Below are the calculated surface energy and mean nearest-neighbour distance of 9 films with (001) faces. The calculations used PET-OMAD-S as implemented in UPET 0.3.1.

| crystal | crystal structure | film | surface energy (J/m²) | mean nearest-neighbour distance (Å) |
|---|---|---|---|---|
| BaHgPb(001) | C2/m | 12.2 Å | 0.38 | 3.17 |
| W2Mo(001) | Fmmm | 20.0 Å | 3.46 | 2.69 |
| VPt2(001) | Immm | 16.9 Å | 2.34 | 2.66 |
| TiSe(001) | Pnma | 6.3 Å | 0.86 | 2.53 |
| Ru2Si(001) | Pnma | 3.7 Å | 2.70 | 2.39 |
| RuS2(001) | Pnnm | 19.8 Å | 1.60 | 2.24 |
| ScTaO4(001) | P2/c | 7.7 Å | 1.51 | 1.92 |
| YB12(001) | Fm-3m | 3.7 Å | 3.36 | 1.74 |
| SiGeO4(001) | P2/c | 7.0 Å | 1.67 | 1.71 |

The mean nearest-neighbour distance ranges from 1.71 Å for SiGeO4(001) to 3.17 Å for BaHgPb(001). Knowing the mean nearest-neighbour distance of a crystal in this set says little about its surface energy. For YB12(001) and SiGeO4(001), the mean nearest-neighbour distance is nearly equal (1.74 Å against 1.71 Å), whereas the surface energy differs markedly (3.36 J/m² against 1.67 J/m²).